## Energy above the bulk and minimum direct gap of sheets that contain selenium

Below are 17 sheets that contain selenium. For each, energy above the bulk and minimum direct gap were computed with PBE+D3(BJ) in the unnamed plane-wave code.

```
crystal             form  energy above the bulk (J/m²)  minimum direct gap (eV)
TiSn3SeS7   single layer                          0.35                      0.5
Sb4Te3Se3   single layer                          0.55                      0.9
Hg3AsSe3SI  single layer                          0.40                      1.8
W3Se2S4         3 layers                          0.61                      1.1
Ga3InSe4        3 layers                          0.31                      1.1
GaInSe3     single layer                          0.37                      0.5
Zr3TiSe8    single layer                          0.42                      0.6
W2Se3S      single layer                          0.56                      1.7
BiSbSe3         3 layers                          0.42                      0.3
Hf2Se3S3    single layer                          0.42                      0.5
AgBiP2Se6       4 layers                          0.38                      1.4
Hf4PtSe2S8      2 layers                          0.45                      0.8
Hf3SeS5         2 layers                          0.41                      1.0
Sb2Se3          4 layers                          0.55                      0.9
Al2SeS      single layer                          0.28                      2.7
ZnSnSe2     single layer                          0.36                      1.4
PtTeSe      single layer                          0.81                      1.3
```

At the top for minimum direct gap stands Al2SeS, with 2.7 eV. At the bottom stands BiSbSe3, with 0.3 eV. The energy above the bulk does not follow the minimum direct gap in any clear way.